### Point defects in crystals that contain manganese and their calculated maximum atomic spin moment and change in volume per atom

The table below lists the maximum atomic spin moment and change in volume per atom of 13 point defects in crystals that contain manganese, all of which were calculated with PBEsol in VASP 6.6.1.

```
crystal   crystal structure                                                              defect  max. spin moment of an atom (μB)  change in volume (%)
MnN             zinc blende                                           S-doped, cell of 32 atoms                              1.27                 3.614
Mn3Fe4                 R-3m                                                              25% Co                              1.98                 0.513
CsRbMnF6              F-43m                                          Ga-doped, cell of 36 atoms                              2.43                 0.951
MnCoP                  Pnma                                                               25% B                              2.62                -4.546
MnSe2O6              P2_1/c                                                            12.5% Sb                              2.67                -0.188
MnFe2Ni9             P4/mmm                                                            11.1% Li                              3.26                 0.221
MnNi2Sn             Heusler                                                            12.5% Sb                              3.48                 0.067
BaMn2Sb2             I4/mmm                                          Sr-doped, cell of 25 atoms                              3.52                -0.923
NaMnSb               P4/nmm                                          Fe-doped, cell of 24 atoms                              3.54                -1.486
RbMnSb               P4/nmm  V-doped, −1.5% biaxial strain in the (001) plane, cell of 24 atoms                              3.72                -0.148
MnCuSb                I-4m2                                          Bi-doped, cell of 24 atoms                              3.85                 1.123
MnS               rock salt                                                            12.5% Cr                              3.90                -0.581
MnGa2S4                 I-4                                          Pb-doped, cell of 35 atoms                              4.16                 2.772
```

Among these crystals, S-doped MnN has the largest change in volume per atom, at 3.614 %, while MnCoP with 25% B has the smallest, at -4.546 %. Knowing the maximum atomic spin moment of a crystal in this table tells us little about its change in volume per atom. The change in volume per atom of MnCoP with 25% B and of MnSe2O6 with 12.5% Sb differs clearly (-4.546 % and -0.188 %) even though their maximum atomic spin moment is nearly identical (2.62 μB and 2.67 μB).